A computational survey of formation energy, density of states near the Fermi level and mean nearest-neighbour distance in crystals of space group C2/m

The table gives the formation energy, density of states near the Fermi level and mean nearest-neighbour distance of 9 crystals of space group C2/m, all of which I computed at the LDA level using SIESTA.

```
crystal    formation energy (eV/atom)  DOS within 0.2 eV of the Fermi level (states/eV per atom)  mean nearest-neighbour distance (Å)
VWSi4                           −0.49                                                       0.32                                2.542
TaNbP2                          −0.65                                                       0.60                                2.426
GaSbTe2Se                       −0.19                                                       0.34                                2.821
NbSn2Se6                        −0.49                                                       0.29                                2.639
ZrTi3N4                         −2.38                                                       0.39                                2.087
PdPtTe2                         −0.23                                                       0.52                                2.609
Al4NiCu                         −0.22                                                       0.40                                2.568
NbW6                            −0.04                                                       0.38                                2.707
Nb2PdS6                         −1.10                                                       0.16                                2.385
```

As a rule, though not without exceptions, the crystals with a higher formation energy are also those whose mean nearest-neighbour distance is larger. An exception: Al4NiCu has a higher formation energy than NbSn2Se6 (−0.22 eV/atom against −0.49 eV/atom), yet its mean nearest-neighbour distance of 2.568 Å is smaller than the 2.639 Å of NbSn2Se6. I find the largest mean nearest-neighbour distance for GaSbTe2Se and the smallest for ZrTi3N4, at 2.821 Å and 2.087 Å respectively.